Crystals of space group C2/m that contain lead: calculated band gap and formation energy

Calculations with r2SCAN, carried out in GPAW, provide the band gap and formation energy of the 17 crystals of space group C2/m that contain lead listed below. The mean atomic mass listed in the table is obtained from the formula and not from the calculations.

| crystal | band gap (eV) | formation energy (eV/atom) | mean atomic mass (u) |
|---|---|---|---|
| Pb3TeSe2 | 0.73 | −0.6046 | 151.19 |
| Ba3Ge2Pb7 | 0.00 | −0.4314 | 167.30 |
| Pb4SeS3 | 0.64 | −0.6788 | 125.49 |
| Ag2SnPbS4 | 0.00 | −0.3699 | 83.74 |
| HfSnPb2O6 | 2.79 | −2.1771 | 80.76 |
| Sr2HfPbO6 | 2.82 | −2.7823 | 65.69 |
| Si3Pb2 | 0.00 | 0.2814 | 99.73 |
| Ba2PbBiO6 | 0.00 | −1.9563 | 78.68 |
| Pb8Se5S3 | 0.60 | −0.6738 | 134.29 |
| Ba3Ge7Pb2 | 0.00 | −0.2462 | 111.23 |
| Cs2PbSe3 | 1.37 | −0.9635 | 118.32 |
| KTlPb2I6 | 2.60 | −1.1066 | 141.93 |
| LaTaPb2O6 | 2.30 | −2.5055 | 83.03 |
| Pb6SeS5 | 0.63 | −0.6801 | 123.54 |
| CdPb3Te4 | 0.56 | −0.4654 | 155.55 |
| Pb10SeS9 | 0.63 | −0.6831 | 121.98 |
| Pb4TeSeS2 | 0.75 | −0.6168 | 137.44 |

The data indicate that formation energy and band gap tend to move in opposite directions. A higher formation energy is mostly accompanied by a smaller band gap. One exception is Pb3TeSe2, compared with Ba2PbBiO6. Although the formation energy of Pb3TeSe2 is higher (−0.6046 eV/atom against −1.9563 eV/atom), its band gap (0.73 eV) is larger than that of Ba2PbBiO6 (0.00 eV). Separating the 4 crystals that contain oxygen from the rest gives mean band gaps of 1.98 eV and 0.65 eV, respectively.

Calculations of this kind do not establish whether all of these crystals can be made, and some of them exist only on paper.